The table lists the calculated band gaps of 10 crystals of space group P-3m1, obtained with HSE06 in VASP. Structural relaxation was carried out beforehand with r2SCAN. The column of mean atomic mass comes from the formula, not from the calculations.

```
crystal    mean atomic mass (u)  band gap (eV)
SrAg2Te2                    112            1.7
TiPdTe4                     111            0.0
La2Se3                      103            2.6
SrCd2P2                      75            1.5
La2S3                        75            3.2
AlIn2Ni3                     72            0.0
La2O3                        65            5.3
Mg3As2                       45            1.5
Mg2CdN2                      38            1.5
Mg2CrMoN4                    32            0.0
```

Going down the group in La2O3 5.3 eV, La2S3 3.2 eV, La2Se3 2.6 eV, with only one element replaced, the band gap decreases throughout. The mean atomic mass and the band gap show no clear relation in this table. Averaged over the 3 crystals that contain lanthanum, the band gap is 3.7 eV. The remaining crystals average 0.9 eV.